## Surface energy and net spin moment per atom of films that contain boron

The table below lists the surface energy and net spin moment per atom of 14 films that contain boron, all calculated with PBEsol in VASP 6.6.1.

```
crystal        crystal structure   film  surface energy (J/m²)  net moment per atom (μB)
CrB(001)                    Cmcm  8.7 Å                   4.31                     0.192
Fe2MoB4(001)                Immm  6.3 Å                   2.77                     0.452
FeNi3B4(010)                Amm2  7.1 Å                   2.79                     0.133
FeB(001)                    Pnma  7.9 Å                   3.34                     0.797
CoNiB(110)                  Fmmm  5.3 Å                   2.97                     0.311
CrB2(11-20)               P6/mmm  4.4 Å                   2.93                     0.116
Co2B(101)                 I4/mcm  4.8 Å                   3.12                     0.683
Co3B(100)                   Pnma  7.6 Å                   3.21                     0.888
CoNi3B2(110)                Fmm2  7.2 Å                   2.81                     0.146
Fe2B(101)                 I4/mcm  4.8 Å                   3.12                     1.361
CeNi2B2C(100)             I4/mmm  5.4 Å                   2.30                     0.114
MnCoB2(100)               Pmn2_1  4.5 Å                   3.44                     0.565
CeB6(111)                  Pm-3m  4.7 Å                   1.89                     0.071
Fe4B3(001)                  C2/c  7.4 Å                   3.81                     0.883
```

Fe2B(101) has the largest net spin moment per atom here, 1.361 μB, while CeB6(111) has the smallest net spin moment per atom, 0.071 μB. The surface energy and the net spin moment per atom mostly rise together here.

Not every pair fits. CrB(001) has a surface energy of 4.31 J/m² and Fe2B(101) one of 3.12 J/m², so the surface energy of CrB(001) is higher, but the net spin moment per atom of CrB(001) is smaller: 0.192 μB, compared with 1.361 μB for Fe2B(101). A similar exception appears for CrB2(11-20) and Fe2MoB4(001). Here the surface energy of CrB2(11-20) is higher, 2.93 J/m² against 2.77 J/m² for Fe2MoB4(001), but the net spin moment per atom of CrB2(11-20) is smaller: 0.116 μB compared with 0.452 μB. The mean net spin moment per atom is 0.176 μB for the 4 crystals that contain nickel and 0.601 μB for those that do not.